The table lists the calculated effective electron mass and minimum direct gap of 11 crystals that contain oxygen, obtained at the rVV10+U level with the unnamed code. Unlike the other columns, the mean atomic mass required no calculation beyond the formula.

| crystal | mean atomic mass (u) | electron mass (mₑ) | minimum direct gap (eV) |
|---|---|---|---|
| ZrHf3O8 (I-42m) | 63 | 0.919 | 4.44 |
| Hf3TiO8 (I-42m) | 59 | 3.654 | 3.68 |
| Hf3SnO8 (I-42m) | 65 | 0.621 | 3.54 |
| BaSrZrHfO6 (Pmmm) | 59 | 0.511 | 3.49 |
| YScAl2O6 (I-42m) | 28 | 1.116 | 2.95 |
| HfTiPb2O6 (Pmm2) | 74 | 0.316 | 2.75 |
| ZrTiPb2O6 (Pmm2) | 65 | 0.322 | 2.70 |
| YAl2BiO6 (I-42m) | 45 | 0.310 | 2.66 |
| BaSrZrTiO6 (Pmmm) | 46 | 0.693 | 2.59 |
| BaSrZrPbO6 (Pmmm) | 62 | 0.303 | 1.69 |
| KLaSn2O6 (P4/mmm) | 51 | 0.186 | 1.58 |

Among these crystals, ZrHf3O8 had the largest minimum direct gap, at 4.44 eV, and KLaSn2O6 the smallest, at 1.58 eV. Where the effective electron mass was larger, the minimum direct gap was usually larger too.

A counterexample came from BaSrZrTiO6 and HfTiPb2O6: with 0.693 mₑ the effective electron mass of BaSrZrTiO6 was larger than the 0.316 mₑ of HfTiPb2O6, but its minimum direct gap of 2.59 eV was smaller than 2.75 eV. Averaged over the 5 crystals that contain hafnium, the minimum direct gap came to 3.58 eV. For the others it was 2.36 eV. It should be kept in mind that such calculations could not settle whether all of these crystals were makeable, as some existed only on paper.